# Computed volume per atom, maximum atomic spin moment and density of crystals of three elements

For 11 crystals of three elements, the volume per atom, maximum atomic spin moment and density given here come from PBEsol calculations run in VASP.

| crystal | volume per atom (Å³) | max. spin moment of an atom (μB) | density (g/cm³) |
|---|---|---|---|
| CoRhMo6 (Pm-3) | 14.555 | 0.99 | 10.5 |
| Fe3CoB4 (Pmn2_1) | 7.686 | 1.25 | 7.3 |
| LaMnAl2 (P4/mmm) | 17.758 | 1.38 | 5.8 |
| Co5Ni2Pt3 (P4/mmm) | 11.981 | 1.78 | 13.8 |
| CoNiPt2 (P4/mmm) | 12.897 | 1.88 | 16.3 |
| Fe14CoNi (Cmmm) | 10.953 | 2.40 | 8.5 |
| FeCoNi2 (F-43m) | 10.681 | 2.63 | 9.0 |
| Nb3CrSe6 (P6_322) | 19.176 | 2.79 | 7.0 |
| Mn3GaCo4 (P4/mmm) | 11.118 | 2.83 | 8.8 |
| Mn2GaPt (Pmmm) | 13.542 | 3.06 | 11.5 |
| Li3GdAg4 (Im-3m) | 18.517 | 6.84 | 6.8 |

Li3GdAg4 has the largest maximum atomic spin moment in the table (6.84 μB), and CoRhMo6 has the smallest maximum atomic spin moment (0.99 μB). The table gives no sign of a systematic relation between volume per atom and maximum atomic spin moment. For the 7 crystals that contain cobalt, the mean maximum atomic spin moment comes to 1.97 μB, while the other crystals give 3.52 μB.